For 9 crystals with the Heusler structure, the lattice parameter a and maximum zone-centre phonon frequency without LO shift were calculated with r2SCAN using GPAW. The results are collected in the following table. Mean atomic masses are included for reference. They follow from the formula and are not outputs of the calculations.

\begin{tabular}{lrrr}
\hline
crystal & mean atomic mass (u) & a (Å) & max. phonon at Γ, no LO shift (cm⁻¹) \\
\hline
Al2CdPd & 68.2 & 6.3729 & 214 \\
LiPd2As & 73.7 & 6.1067 & 350 \\
Li2CdSn & 61.2 & 6.6866 & 304 \\
Li2CdPb & 83.4 & 6.8046 & 284 \\
LiRh2As & 71.9 & 5.9104 & 430 \\
TaAlFe2 & 79.9 & 5.8845 & 348 \\
CsNa2Bi & 97.0 & 8.2097 & 125 \\
NaLi2P & 17.0 & 6.2433 & 350 \\
LiGa2Ag & 63.6 & 6.3519 & 299 \\
\hline
\end{tabular}

Crystals with a higher maximum zone-centre phonon frequency without LO shift tend to have a smaller lattice parameter a, although the relation is not strict. The tendency does not hold for LiPd2As and TaAlFe2: with 350 cm⁻¹ the maximum zone-centre phonon frequency without LO shift of LiPd2As is higher than the 348 cm⁻¹ of TaAlFe2, while the lattice parameter a of LiPd2As, 6.1067 Å, is larger than that of TaAlFe2, 5.8845 Å. Among the crystals in the table, 6 contain lithium. Their mean maximum zone-centre phonon frequency without LO shift is 336 cm⁻¹, while that of the rest is 229 cm⁻¹. The highest maximum zone-centre phonon frequency without LO shift in the table belongs to LiRh2As (430 cm⁻¹), the lowest to CsNa2Bi (125 cm⁻¹).